The table lists Poisson's ratio, mean nearest-neighbour distance and density for 15 crystals that contain zinc, all calculated with PBEsol in VASP 6.6.1.

| crystal | structure | Poisson's ratio | mean nearest-neighbour distance (Å) | density (g/cm³) |
|---|---|---|---|---|
| Sc3Zn | Cu3Au type | 0.25 | 3.07 | 4.081 |
| ZnCuO2 | P4/mmm | 0.37 | 2.11 | 7.076 |
| Li2Zn2SbP | P-4m2 | 0.22 | 2.54 | 4.583 |
| Zn4TeS3 | Amm2 | 0.31 | 2.36 | 4.729 |
| MgZnO2 | P4/nmm | 0.27 | 2.11 | 5.285 |
| MgZn2CdSe4 | Pm | 0.34 | 2.48 | 4.897 |
| Zn4TeO3 | P-43m | 0.38 | 2.10 | 6.036 |
| ZnAg | WC type | 0.35 | 2.73 | 9.346 |
| Mg4ZnHgAs4 | P3m1 | 0.31 | 2.67 | 5.335 |
| HfZnGa2N4 | I-42m | 0.33 | 1.98 | 7.425 |
| ZnCdRh4O8 | F-43m | 0.38 | 2.04 | 7.385 |
| YZn | R-3m | 0.31 | 2.99 | 5.313 |
| LiZn | CsCl type | 0.28 | 2.63 | 4.291 |
| ZnGeN2 | R3m | 0.29 | 1.87 | 5.981 |
| ZnTe | NiAs type | 0.41 | 2.84 | 7.001 |

The highest Poisson's ratio in the table is that of ZnTe (0.41), the lowest that of Li2Zn2SbP (0.22). Where the density is higher, the Poisson's ratio tends to be higher as well. The trend fails for ZnAg and ZnTe. Although the density of ZnAg is higher (9.346 g/cm³, against 7.001 g/cm³), its Poisson's ratio is lower, at 0.35 against 0.41. HfZnGa2N4 and Zn4TeO3 likewise break the pattern. Although the density of HfZnGa2N4 is higher (7.425 g/cm³ against 6.036 g/cm³), its Poisson's ratio is lower (0.33 against 0.38). Zn4TeO3 and ZnGeN2 have nearly the same density (6.036 g/cm³ and 5.981 g/cm³) but clearly different Poisson's ratios (0.38 and 0.29). Split by whether they contain tellurium: 3 crystals do, with a mean Poisson's ratio of 0.37, and the rest average 0.31.